PBEsol calculations in SIESTA 5.4.2 gave the density of states near the Fermi level, Young's modulus and elastic constant C11 listed here for 8 elemental crystals.

| crystal | structure | DOS within 0.2 eV of the Fermi level (states/eV per atom) | Young's modulus (GPa) | C11 (GPa) |
|---|---|---|---|---|
| Li | fcc | 0.49 | 15 | 15.4 |
| Mn | fcc | 1.42 | 385 | 444.4 |
| Sn | P6_3/mmc | 0.04 | 58 | 76.0 |
| Zr | bcc | 1.65 | 30 | 97.0 |
| W | bcc | 0.45 | 415 | 563.0 |
| Mn | bcc | 1.98 | 158 | 268.9 |
| Li | hcp | 0.49 | 19 | 25.9 |
| Na | hcp | 0.44 | 11 | 15.5 |

Where the Young's modulus is higher, the elastic constant C11 is usually higher too. One exception is Li (fcc) compared with Na: a higher Young's modulus (15 GPa against 11 GPa), but a lower elastic constant C11 (15.4 GPa against 15.5 GPa). Of all entries, W has the highest Young's modulus (415 GPa) and Na the lowest Young's modulus (11 GPa).